Calculated Young's modulus and Debye temperature of crystals that contain nitrogen

We calculated the Young's modulus and Debye temperature of 11 crystals that contain nitrogen with PBEsol, using VASP 6.6.1. The results are collected in the table.

\begin{tabular}{lrrr}
\hline
crystal & structure & Young's modulus (GPa) & elastic Debye temperature (K) \\
\hline
PNO & I2\_12\_12\_1 & 116.98 & 622 \\
Sc2InN3 & Immm & 315.34 & 679 \\
HgNO3 & R3m & 15.74 & 132 \\
Ti2N2O & Cc & 255.13 & 710 \\
Hf2NbCN2 & I4mm & 447.46 & 570 \\
Zr2PN & P4/mmm & 264.22 & 548 \\
Ti2NbC2N & I4mm & 506.32 & 883 \\
CdGeN2 & R-3m & 217.74 & 481 \\
GaIn2N3 & Immm & 275.89 & 536 \\
Li4BrN & R-3m & 69.04 & 466 \\
ScTi2N & P6\_3/mmc & 173.93 & 536 \\
\hline
\end{tabular}

The highest Debye temperature in the table belongs to Ti2NbC2N, at 883 K. The lowest belongs to HgNO3, at 132 K. There is a tendency for the Young's modulus to be higher when the Debye temperature is higher. One exception is PNO. Its Debye temperature is higher than that of GaIn2N3 (622 K against 536 K), and still its Young's modulus, at 116.98 GPa, is lower than that of GaIn2N3, at 275.89 GPa. If we separate the 3 crystals that contain titanium from the rest, their mean Debye temperature is 710 K, against 504 K for the rest.